This table covers 19 crystals of space group P-3m1. For each, the mean nearest-neighbour distance, maximum zone-centre phonon frequency without LO shift and elastic constant C11 were computed with PET-OMat-S. UPET 0.3.1 was used.

```
crystal     mean nearest-neighbour distance (Å)  max. phonon at Γ, no LO shift (cm⁻¹)  C11 (GPa)
Cs2BaTiS4                                2.9774                                 247.0       34.2
NaLiIn2Te2                               3.2534                                 202.7       37.1
GaAuTe2                                  2.9291                                 124.1       54.5
NaLi2LaSb2                               2.9416                                 334.7       83.2
CuPd3Sn4                                 2.7211                                 200.9       95.8
Cd2SnS3                                  2.7921                                 236.4       97.7
Al2GaAs3                                 2.6607                                 239.1      116.0
Al2PdSi2                                 2.4952                                 424.1      121.1
SrCaCu2Sb2                               2.8450                                 184.8      121.4
CoPtTe2                                  2.6798                                 186.6      141.1
TlIr2Sn2                                 2.7361                                 160.8      160.3
Al2Co                                    2.4593                                 344.4      180.1
NiIr2Si6                                 2.4136                                 357.3      205.7
Ga2O3                                    1.9710                                 516.2      205.8
Ti4Cr2CN                                 2.2577                                 596.4      215.5
LaIn2N3                                  2.4374                                 497.0      231.4
Sc5FeN6                                  2.1957                                 640.8      388.5
Ta2NbC3                                  2.2302                                 622.7      523.8
Ta2VC3                                   2.1757                                 629.6      536.6
```

At the top of the range in elastic constant C11 stands Ta2VC3, with 536.6 GPa. At the bottom stands Cs2BaTiS4, with 34.2 GPa. The elastic constant C11 and the mean nearest-neighbour distance tend to move in opposite directions. A higher elastic constant C11 is mostly found with a smaller mean nearest-neighbour distance. One exception is SrCaCu2Sb2 compared with CuPd3Sn4: SrCaCu2Sb2 has the higher elastic constant C11 of the two (121.4 GPa against 95.8 GPa), yet its mean nearest-neighbour distance is larger (2.8450 Å against 2.7211 Å). TlIr2Sn2 and Al2GaAs3 also go against the tendency. TlIr2Sn2 has the higher elastic constant C11 (160.3 GPa against 116.0 GPa). Yet its mean nearest-neighbour distance is larger than that of Al2GaAs3: 2.7361 Å against 2.6607 Å. A mean elastic constant C11 of 425.3 GPa is obtained for the 3 crystals that contain carbon. The remaining crystals give 142.1 GPa.